**Longitudinal speed of sound, Poisson's ratio and isotopically pure lattice thermal conductivity at 300 K of crystals that contain oxygen**

Here we list 11 crystals that contain oxygen together with their longitudinal speed of sound, Poisson's ratio and isotopically pure lattice thermal conductivity at 300 K. The values are results of r2SCAN calculations that we run in VASP 6.6.1.

| crystal | longitudinal speed of sound (km/s) | Poisson's ratio | lattice thermal conductivity at 300 K, single isotopes (W/(m K)) |
|---|---|---|---|
| SiO2 (P3_221) | 6.090 | 0.09 | 7 |
| MgO (rock salt) | 9.900 | 0.18 | 70 |
| CaO (rock salt) | 8.226 | 0.22 | 32 |
| Al2O3 (R-3c) | 11.011 | 0.23 | 38 |
| SrO (rock salt) | 5.907 | 0.23 | 14 |
| KTaO3 (cubic perovskite) | 7.480 | 0.24 | 16 |
| SnO2 (rutile) | 7.032 | 0.30 | 49 |
| Rb2O (antifluorite) | 3.239 | 0.33 | 3 |
| MgO (zinc blende) | 8.227 | 0.34 | 141 |
| ZrHfO4 (I4_1/a) | 5.891 | 0.34 | 3 |
| TiO2 (I4_1/amd) | 8.541 | 0.36 | 12 |

Each step down the group in MgO (rock salt) 70 W/(m K), CaO 32 W/(m K), SrO 14 W/(m K) brings a drop in the isotopically pure lattice thermal conductivity at 300 K. Most crystals that have a higher isotopically pure lattice thermal conductivity at 300 K also show a higher longitudinal speed of sound. The tendency does not hold for SnO2 and TiO2. With 49 W/(m K) against 12 W/(m K), SnO2 has the higher isotopically pure lattice thermal conductivity at 300 K, yet its longitudinal speed of sound (7.032 km/s) is lower than that of TiO2 (8.541 km/s).